Table of density, volume per atom, effective electron mass and minimum direct gap for crystals of space group Cm

The values in the table are computed ones: the density, volume per atom, effective electron mass and minimum direct gap of 7 crystals of space group Cm, from LDA runs in VASP 6.6.1.

| crystal | density (g/cm³) | volume per atom (Å³) | electron mass (mₑ) | minimum direct gap (eV) |
|---|---|---|---|---|
| Cs2Hg2Sb2SeS5 | 5.688 | 28.0 | 0.249 | 1.31 |
| Zn7Te5SeS | 5.741 | 24.9 | 0.095 | 0.98 |
| LaYO3 | 6.250 | 14.7 | 1.082 | 3.59 |
| HfSiC2 | 8.197 | 11.7 | 0.648 | 0.76 |
| ZnPb2SeS2 | 7.112 | 24.2 | 0.200 | 0.98 |
| Mg7Te5SeS | 3.683 | 29.6 | 0.186 | 2.03 |
| Ga2Cd3SnO8 | 6.885 | 12.5 | 0.163 | 0.55 |

The largest volume per atom belongs to Mg7Te5SeS (29.6 Å³), the smallest volume per atom to HfSiC2 (11.7 Å³). There is a tendency in the table: a larger volume per atom mostly comes with a lower density. Compare ZnPb2SeS2 with LaYO3. Although ZnPb2SeS2 has a larger volume per atom (24.2 Å³ versus 14.7 Å³), its density is higher (7.112 g/cm³ versus 6.250 g/cm³). The higher density of ZnPb2SeS2 comes from the mass of its atoms. Their average is 103.8 u, against 55.2 u for LaYO3, and that more than offsets the extra volume per atom. If we split the table into the 4 crystals that contain sulfur and the rest, the mean volume per atom comes out at 26.7 Å³ and 13.0 Å³ respectively.

Bear in mind that these calculations say nothing about whether every crystal here can be made, and some are known only on paper.